Table of shear modulus and mean nearest-neighbour distance, calculated with MACE-MPA-0 in MACE 0.3.16, covering 18 crystals that contain mercury.

| crystal | structure | shear modulus (GPa) | mean nearest-neighbour distance (Å) |
|---|---|---|---|
| Hg3Sb2P4 | P-43m | 9 | 2.6728 |
| Li2HgSiTeSe3 | Cc | 12 | 2.4468 |
| MgHg3Se4 | Pm | 13 | 2.6635 |
| Hg3Te2S | I-4m2 | 15 | 2.7650 |
| Mg5HgTe3Se2S | Cm | 15 | 2.6336 |
| Cu2HgGeS4 | P1 | 15 | 2.3004 |
| HgS | zinc blende | 15 | 2.6025 |
| Mg5HgSe5S | Cm | 16 | 2.5750 |
| Cu4Hg2GePbSe2S6 | Cm | 17 | 2.3726 |
| ZnCdHgS3 | P3m1 | 18 | 2.4657 |
| Mg2CdHg3O6 | R3 | 18 | 2.0980 |
| Zn2BeHg2O5 | C2/m | 27 | 1.9263 |
| Mg2ZnHg3O6 | C2/m | 28 | 2.0442 |
| Be2HgS3 | P6_3mc | 34 | 2.1667 |
| Al2In2CdHgO8 | Pm | 37 | 2.0201 |
| Mg2ZnHgO4 | I4mm | 46 | 2.0784 |
| Hf2ZnHgO6 | R32 | 76 | 2.0555 |
| ZnFe6HgC2 | Fm-3m | 105 | 2.0778 |

Range of shear modulus: from 9 GPa for Hg3Sb2P4 up to 105 GPa for ZnFe6HgC2. There is a general tendency here for a higher shear modulus to go with a smaller mean nearest-neighbour distance. Against the trend, Mg2ZnHgO4 has a mean nearest-neighbour distance of 2.0784 Å, larger than the 1.9263 Å of Zn2BeHg2O5, even though its shear modulus of 46 GPa is higher than the 27 GPa of Zn2BeHg2O5. The same happens with Hg3Te2S against Li2HgSiTeSe3. Hg3Te2S shows the higher shear modulus, 15 GPa to 12 GPa, while its mean nearest-neighbour distance of 2.7650 Å is larger than the 2.4468 Å of Li2HgSiTeSe3. Taking only the 6 crystals that contain zinc gives a mean shear modulus of 50 GPa. All other entries give 18 GPa.

Not all of these crystals need be possible to make. The calculations do not settle that, and some exist only on paper.